Work function, surface energy, density of states near the Fermi level and mean nearest-neighbour distance in a set of films that contain platinum

We used the unnamed code with PBEsol to calculate the work function, surface energy, density of states near the Fermi level and mean nearest-neighbour distance of 10 films that contain platinum. The table shows what came out.

```
crystal          crystal structure    film  work function (eV)  surface energy (J/m²)  DOS within 0.2 eV of the Fermi level (states/eV per atom)  mean nearest-neighbour distance (Å)
AgAu2Pt3(100)                   C2   9.3 Å               5.558                  1.353                                                      0.855                                 2.75
PdPtGe2(100)                Pmn2_1   7.3 Å               4.690                  1.397                                                      0.430                                 2.46
PdPt2(110)                  I4/mmm   5.9 Å               5.569                  2.169                                                      1.985                                 2.71
Zn2NiPt(110)                  Pmmm   6.4 Å               5.023                  1.628                                                      0.508                                 2.50
PtBi(11-20)              NiAs type   8.7 Å               4.323                  0.789                                                      0.525                                 2.74
Al6NiPt3(11-20)               P3m1   4.2 Å               4.789                  1.670                                                      0.583                                 2.49
Cu4Ag3Pt(11-20)                R3m   5.4 Å               4.467                  1.530                                                      0.389                                 2.53
Pt4Os(10-11)                  R-3m   4.8 Å               5.652                  2.210                                                      1.286                                 2.55
PdPt4(100)                    C2/m  12.0 Å               5.615                  2.174                                                      1.786                                 2.68
Pt3Ru2(10-11)                 R-3m   4.7 Å               5.270                  2.555                                                      1.518                                 2.57
```

Most of the time, the crystals whose density of states near the Fermi level is higher are also the ones whose work function is larger. This does not hold for PdPt2(110) and Pt4Os(10-11), though: the density of states near the Fermi level of PdPt2(110) is higher (1.985 states/eV per atom compared with 1.286 states/eV per atom), yet its work function is smaller than that of Pt4Os(10-11) (5.569 eV compared with 5.652 eV). On average, the density of states near the Fermi level is 1.400 states/eV per atom for the 3 crystals that contain palladium and 0.809 states/eV per atom for the rest.